The table below lists net spin moment per atom, density of states near the Fermi level and degree of spin polarisation near the Fermi level for 12 crystals of three elements, calculated with HSE06 in the unnamed code. Before these calculations, the structures were relaxed with r2SCAN, which is not the method used here. The column for mean atomic mass is obtained from the formula of each crystal and not from the calculations.

```
crystal	structure	mean atomic mass (u)	net moment per atom (μB)	DOS within 0.2 eV of the Fermi level (states/eV per atom)	degree of spin polarisation (%)
NiMoO3	R-3	40.5	0.200	0.22	96.4
TaAlCo2	Heusler	81.4	0.500	0.14	90.5
CrAg2O2	P-3m1	59.9	0.584	0.22	75.2
FeCo3Ge	Cmcm	61.1	1.601	0.14	54.8
FeNiPt2	P4/mmm	126.2	1.413	0.26	38.5
MnPbO2	Cmcm	73.5	0.757	0.14	29.3
FeCo4Ni4	I4/mmm	58.5	1.580	0.25	19.7
TiAlCu	Imma	46.1	0.491	0.35	12.4
MgTiPt2	P4/mmm	115.6	0.188	0.31	11.1
MnRhSb	half-Heusler	93.2	1.330	0.49	4.8
Co5RhMo2	Amm2	73.7	0.928	0.52	3.7
TiAlAg2	P4/mmm	72.6	0.368	0.43	2.8
```

Of all entries, NiMoO3 has the highest degree of spin polarisation near the Fermi level (96.4 %) and TiAlAg2 the lowest (2.8 %). The data indicate that a lower degree of spin polarisation near the Fermi level is usually found alongside a higher density of states near the Fermi level. Against the tendency, NiMoO3 shows a higher density of states near the Fermi level than FeCo3Ge (0.22 states/eV per atom against 0.14 states/eV per atom) together with a higher degree of spin polarisation near the Fermi level (96.4 % against 54.8 %).